This table covers 9 films that contain gold. For each of them it gives the work function and surface energy. The values come from PBEsol calculations run in Quantum ESPRESSO.

```
crystal       crystal structure    film  work function (eV)  surface energy (J/m²)
Co3Au(111)           Cu3Au type   8.4 Å               5.203                  1.811
AgAu2(010)                 Immm  10.2 Å               4.916                  1.183
ScAuSn(110)        half-Heusler   6.8 Å               4.354                  1.457
Cd2Au3(001)                C2/m   4.7 Å               4.323                  0.897
SrAuSi3(100)               I4mm   4.4 Å               4.148                  0.881
CuAuSn8(010)               C222   5.8 Å               3.832                  0.401
BaAu2(11-20)             P6/mmm   7.2 Å               3.308                  0.748
Y3Au2(100)               P4/mbm   4.0 Å               3.265                  1.295
Na2Au(101)               I4/mcm  11.0 Å               2.865                  0.410
```

Sorted by surface energy, the table starts with CuAuSn8(010) at 0.401 J/m². It ends with Co3Au(111) at 1.811 J/m². Crystals with a larger work function mostly have a higher surface energy as well. An exception appears with SrAuSi3(100) and Y3Au2(100). With 4.148 eV, SrAuSi3(100) has the larger work function, while Y3Au2(100) has 3.265 eV. The surface energy of SrAuSi3(100), 0.881 J/m², is lower than the 1.295 J/m² of Y3Au2(100).